Each row gives surface energy and density of states near the Fermi level for one of 10 films with (001) faces. The values come from PBEsol calculations in PySCF 2.15.1.

\begin{tabular}{lrrrr}
\hline
crystal & crystal structure & film & surface energy (J/m²) & DOS within 0.2 eV of the Fermi level (states/eV per atom) \\
\hline
Ta(001) & bcc & 4.9 Å & 2.80 & 0.8 \\
PtSb2(001) & Pa-3 & 9.7 Å & 0.98 & 0.3 \\
Re2SiGe(001) & P2\_1 & 9.7 Å & 2.44 & 0.7 \\
Ir(001) & fcc & 15.3 Å & 5.04 & 1.0 \\
GdP(001) & rock salt & 17.0 Å & 0.89 & 0.1 \\
Al12Mo(001) & Im-3 & 3.8 Å & 1.37 & 0.7 \\
Ru(001) & fcc & 9.4 Å & 3.63 & 1.4 \\
Pd(001) & fcc & 9.7 Å & 1.95 & 2.0 \\
LaS(001) & rock salt & 11.6 Å & 0.69 & 0.5 \\
CsSi(001) & Cmcm & 11.7 Å & 0.32 & 0.3 \\
\hline
\end{tabular}

Crystals with a higher density of states near the Fermi level mostly have a higher surface energy as well. Pd(001) and Ta(001) go against this tendency. Pd(001) has the higher density of states near the Fermi level of the two (2.0 states/eV per atom against 0.8 states/eV per atom). Yet its surface energy is lower: 1.95 J/m² against 2.80 J/m². Pd(001) and GdP(001) mark the two ends of the density of states near the Fermi level range. The value is 2.0 states/eV per atom for Pd(001) and 0.1 states/eV per atom for GdP(001).